Crystals of three elements: formation energy, density and volume per atom

Calculated values of formation energy, density and volume per atom are given for 13 crystals of three elements. The calculations used AM05 in VASP. Mean atomic masses are given for reference and follow from the formulae.

```json
[
  {"crystal": "HfSiC2 (P-4m2)", "formation energy (eV/atom)": 0.04, "mean atomic mass (u)": 57.65, "density (g/cm³)": 7.42, "volume per atom (Å³)": 12.899},
  {"crystal": "HfWN2 (Cm)", "formation energy (eV/atom)": -0.92, "mean atomic mass (u)": 97.59, "density (g/cm³)": 15.20, "volume per atom (Å³)": 10.658},
  {"crystal": "Sc3C2Cl (P-3m1)", "formation energy (eV/atom)": -0.98, "mean atomic mass (u)": 32.39, "density (g/cm³)": 3.67, "volume per atom (Å³)": 14.667},
  {"crystal": "PtIrSi2 (Pmc2_1)", "formation energy (eV/atom)": -0.81, "mean atomic mass (u)": 110.87, "density (g/cm³)": 12.79, "volume per atom (Å³)": 14.389},
  {"crystal": "CdPbAs2 (I-42d)", "formation energy (eV/atom)": 0.05, "mean atomic mass (u)": 117.36, "density (g/cm³)": 6.52, "volume per atom (Å³)": 29.870},
  {"crystal": "AlIn3Se4 (Pm-3m)", "formation energy (eV/atom)": -0.37, "mean atomic mass (u)": 85.92, "density (g/cm³)": 6.04, "volume per atom (Å³)": 23.638},
  {"crystal": "GeSb2Te4 (I-4m2)", "formation energy (eV/atom)": -0.01, "mean atomic mass (u)": 118.08, "density (g/cm³)": 6.34, "volume per atom (Å³)": 30.923},
  {"crystal": "In2HgTe4 (I-42m)", "formation energy (eV/atom)": -0.28, "mean atomic mass (u)": 134.38, "density (g/cm³)": 6.34, "volume per atom (Å³)": 35.206},
  {"crystal": "GaAgTe2 (I-42d)", "formation energy (eV/atom)": -0.25, "mean atomic mass (u)": 108.20, "density (g/cm³)": 5.96, "volume per atom (Å³)": 30.149},
  {"crystal": "LaGaGe (I4_1md)", "formation energy (eV/atom)": -0.79, "mean atomic mass (u)": 93.75, "density (g/cm³)": 6.91, "volume per atom (Å³)": 22.543},
  {"crystal": "CsSnBr3 (Pnma)", "formation energy (eV/atom)": -1.25, "mean atomic mass (u)": 98.27, "density (g/cm³)": 4.27, "volume per atom (Å³)": 38.180},
  {"crystal": "NiIrGe (P4/nmm)", "formation energy (eV/atom)": -0.20, "mean atomic mass (u)": 107.85, "density (g/cm³)": 13.76, "volume per atom (Å³)": 13.016},
  {"crystal": "CoNiB2 (P4/mmm)", "formation energy (eV/atom)": -0.12, "mean atomic mass (u)": 34.81, "density (g/cm³)": 7.65, "volume per atom (Å³)": 7.552}
]
```

Where the density is higher, the volume per atom is mostly smaller. Compare GeSb2Te4 with Sc3C2Cl: the density is 6.34 g/cm³ against 3.67 g/cm³, so higher for GeSb2Te4, while the volume per atom of GeSb2Te4 is larger, 30.923 Å³ against 14.667 Å³. Mean atomic mass explains it: 118.08 u for GeSb2Te4 against 32.39 u for Sc3C2Cl. As density is that mass divided by the volume per atom, this outweighs the larger volume per atom of GeSb2Te4. Crystals that contain tellurium (3 in the table) average 32.093 Å³ in volume per atom, and the rest 18.741 Å³. The largest volume per atom belongs to CsSnBr3 and the smallest volume per atom to CoNiB2.